# Calculated band gap and mean nearest-neighbour distance of crystals that contain oxygen

For 10 crystals that contain oxygen, the band gap and mean nearest-neighbour distance were calculated with PBEsol, using GPAW. The results are given in the following table.

```json
[
  {"crystal": "ZnSeO4", "structure": "F-43m", "band gap (eV)": 0.00, "mean nearest-neighbour distance (Å)": 1.884},
  {"crystal": "HfTiO4", "structure": "Pmn2_1", "band gap (eV)": 3.44, "mean nearest-neighbour distance (Å)": 1.887},
  {"crystal": "TeO3", "structure": "R-3c", "band gap (eV)": 1.43, "mean nearest-neighbour distance (Å)": 1.924},
  {"crystal": "Ti3TaO8", "structure": "Immm", "band gap (eV)": 0.00, "mean nearest-neighbour distance (Å)": 1.970},
  {"crystal": "Sc2CoSnO6", "structure": "P-6m2", "band gap (eV)": 0.00, "mean nearest-neighbour distance (Å)": 2.013},
  {"crystal": "LaTaO4", "structure": "Cmmm", "band gap (eV)": 2.31, "mean nearest-neighbour distance (Å)": 2.051},
  {"crystal": "Sc3BiO6", "structure": "R3", "band gap (eV)": 2.98, "mean nearest-neighbour distance (Å)": 2.091},
  {"crystal": "Ba2GeO4", "structure": "I4/mmm", "band gap (eV)": 2.38, "mean nearest-neighbour distance (Å)": 2.159},
  {"crystal": "ScBiO3", "structure": "cubic perovskite", "band gap (eV)": 0.78, "mean nearest-neighbour distance (Å)": 2.178},
  {"crystal": "CaCdO2", "structure": "P-4m2", "band gap (eV)": 1.28, "mean nearest-neighbour distance (Å)": 2.205}
]
```

A similar mean nearest-neighbour distance did not imply a similar band gap: ZnSeO4 and HfTiO4, with 1.884 Å and 1.887 Å, had a band gap of 0.00 eV and 3.44 eV respectively. No clear relation between the mean nearest-neighbour distance and the band gap was evident in this table.